# Crystals of space group P4mm and their calculated volume per atom and bulk modulus

Gathered in the table are 11 crystals of space group P4mm, together with their volume per atom and bulk modulus as calculated with UPET using PET-OMat-S.

```
crystal	volume per atom (Å³)	bulk modulus (GPa)
Na2Al2SiAs	21.9	33.52
TaCr2WN2	11.0	305.11
FeCo2Ni	11.0	164.97
Mn2FeNi	11.1	108.00
Fe5Co6CuPt2	12.1	181.77
CoPdSiGe	13.7	156.24
FeCoSiGe	11.5	170.51
FeNiPtMo	13.5	220.49
AlRhRuW	14.3	237.61
MnFe2Ni7Pd2	12.0	164.42
MnFe6PdPt2	13.0	172.92
```

Across the table, the volume per atom and the bulk modulus appear largely unrelated. A mean volume per atom of 15.7 Å³ is found for the 3 crystals that contain silicon, whereas the others reach an average of 12.2 Å³.